**Table of mean nearest-neighbour distance, formation energy and density for crystals that contain zinc**

rev-vdW-DF2 calculations in VASP supply the mean nearest-neighbour distance, formation energy and density for the 13 crystals that contain zinc of this table. Unlike the other columns, the mean atomic mass follows directly from the formula.

| crystal | mean nearest-neighbour distance (Å) | formation energy (eV/atom) | density (g/cm³) | mean atomic mass (u) |
|---|---|---|---|---|
| ZnCdSeS (R3m) | 2.42 | -0.6958 | 4.929 | 72 |
| Zn3CuGe2O6 (P4mm) | 2.03 | -1.0644 | 5.008 | 42 |
| Zn2Cu3Ge3O8 (P4mm) | 1.99 | -0.9168 | 5.008 | 42 |
| ZnGeSeS (Amm2) | 2.57 | -0.2715 | 5.074 | 62 |
| Sc2ZnGa (P4/mmm) | 2.88 | -0.5362 | 5.083 | 56 |
| Mg2Zn2Te2SeS (P4mm) | 2.63 | -0.6983 | 5.115 | 68 |
| ZnSe (P4/nmm) | 2.53 | -0.5102 | 5.330 | 72 |
| ZnSn2O3 (Cmme) | 2.13 | -1.3310 | 5.374 | 58 |
| ZnCuSnO3 (P4mm) | 2.03 | -1.0320 | 5.422 | 49 |
| Mg2ZnCu3O6 (Pm) | 1.97 | -1.5537 | 5.537 | 33 |
| ZnGeO2 (Cmc2_1) | 1.91 | -1.3205 | 5.927 | 43 |
| HgZnTe2 (C2/m) | 2.77 | -0.1303 | 6.924 | 130 |
| ZnCdPb2O4 (P4mm) | 2.20 | -1.1305 | 8.264 | 82 |

Crystals with a higher formation energy tend to have a larger mean nearest-neighbour distance, though not in every case. Zn2Cu3Ge3O8 runs against this: its formation energy is higher than that of ZnSn2O3 (-0.9168 eV/atom against -1.3310 eV/atom), yet its mean nearest-neighbour distance is smaller (1.99 Å against 2.13 Å). The formation energy ranges from -1.5537 eV/atom for Mg2ZnCu3O6 to -0.1303 eV/atom for HgZnTe2. Crystals that contain oxygen, 7 in number, average -1.1927 eV/atom in formation energy. The remaining ones average -0.4737 eV/atom.